### Calculated volume per atom and density of crystals of space group Immm

The table lists the volume per atom and density of 7 crystals of space group Immm, calculated with PBE in VASP. The mean atomic mass is not a calculated result. It follows from the formula.

```
crystal	mean atomic mass (u)	volume per atom (Å³)	density (g/cm³)
Al2Cl2F	29	18.5	2.58
Be2Cd	43	13.1	5.51
Sn2As2Te	103	26.2	6.52
Zn	65	15.3	7.10
RbAl2W3	115	24.2	7.92
Ti2Ta	92	18.1	8.47
Bi	209	31.9	10.88
```

There is a general tendency for the mean atomic mass to be higher in crystals where the volume per atom is larger. Al2Cl2F and Zn break the pattern. Al2Cl2F has the larger volume per atom, 18.5 Å³ to 15.3 Å³, but its mean atomic mass is lower, 29 u to 65 u. Bi has the largest volume per atom, at 31.9 Å³. Be2Cd has the smallest, at 13.1 Å³.